In this round I calculated volume per atom and density for 11 crystals that contain cadmium using GPAW with r2SCAN, and I list the values here. Mean atomic masses follow from the formulas alone. They are not output of the calculations.

```
crystal      structure  mean atomic mass (u)  volume per atom (Å³)  density (g/cm³)
ZnCdO2           P-6m2                  52.4                 13.53             6.44
K3Mg2CdF9        P-3m1                  30.0                 13.88             3.58
Zn9Cd             Amm2                  70.1                 14.96             7.78
CdHClO          P6_3mc                  41.2                 15.10             4.53
Cd3Pb       Cu3Au type                 136.1                 24.38             9.27
ZrCdCu2Se4       I-42m                  80.8                 24.54             5.47
Lu2YCd3          P-3m1                 129.3                 24.71             8.69
CdBiS2Br          C2/m                  93.1                 25.38             6.09
In2CdS4          I-42m                  67.2                 25.82             4.32
La3CdHg2         P-3m1                 155.1                 29.97             8.59
CdBi2           I4_122                 176.8                 34.87             8.42
```

I see a general tendency for a higher density to go with a higher mean atomic mass. The trend fails for ZnCdO2 and ZrCdCu2Se4. ZnCdO2 leads in density, 6.44 g/cm³ to 5.47 g/cm³, and yet its mean atomic mass of 52.4 u is lower than the 80.8 u of ZrCdCu2Se4. Density is the mean atomic mass divided by the volume per atom. The atoms of ZrCdCu2Se4 are heavier than those of ZnCdO2, but its volume per atom is 24.54 Å³ against 13.53 Å³, and this is why ZrCdCu2Se4 ends up the less dense of the two. Another exception comes from Zn9Cd and CdBiS2Br. Although Zn9Cd has the higher density of the two (7.78 g/cm³ versus 6.09 g/cm³), its mean atomic mass (70.1 u) is lower than that of CdBiS2Br (93.1 u). CdBiS2Br is less dense than Zn9Cd even though its atoms are heavier. The reason is that they take up more room: the volume per atom is 25.38 Å³ against 14.96 Å³. Since density is the mean atomic mass divided by the volume per atom, this accounts for the difference. Among these results, K3Mg2CdF9 has the lowest density (3.58 g/cm³) and Cd3Pb the highest density (9.27 g/cm³).